# Mean nearest-neighbour distance and formation energy of crystals that contain zirconium

The table below lists mean nearest-neighbour distance and formation energy for 10 crystals that contain zirconium, calculated with AM05 in SIESTA. The mean atomic mass column is derived from the formula and was not calculated.

| crystal | mean atomic mass (u) | mean nearest-neighbour distance (Å) | formation energy (eV/atom) |
|---|---|---|---|
| Zr2TaNbN4 (Cm) | 64.0 | 2.2057 | −1.73 |
| ZrAlAu (Imma) | 105.1 | 2.7804 | −0.60 |
| ZrAlPd (Imma) | 74.9 | 2.7274 | −0.74 |
| ZrMoN2 (P3m1) | 53.8 | 2.2102 | −1.12 |
| Sr2ZrTiO6 (P4/mmm) | 41.0 | 2.1390 | −3.29 |
| ZrO2 (fluorite) | 41.1 | 2.1982 | −3.47 |
| ZrNF (half-Heusler) | 41.4 | 2.2387 | −2.48 |
| Zr2TiNbN4 (Pmmm) | 47.4 | 2.2024 | −1.82 |
| Y2ZrHf2Ti3 (Fmm2) | 96.2 | 2.9571 | 0.17 |
| ZrHf2SiO8 (Pmmm) | 50.4 | 1.9727 | −3.13 |

Mean atomic mass and formation energy tend to rise together: where mean atomic mass is higher, formation energy is usually higher. The tendency does not hold for Zr2TaNbN4 and ZrMoN2. With mean atomic mass values of 64.0 u and 53.8 u, the formation energy of Zr2TaNbN4 is lower: −1.73 eV/atom against −1.12 eV/atom.

The 3 crystals that contain oxygen have a mean formation energy of −3.30 eV/atom. The others average −1.19 eV/atom. Of all entries, Y2ZrHf2Ti3 shows the highest formation energy and ZrO2 the lowest: 0.17 eV/atom against −3.47 eV/atom.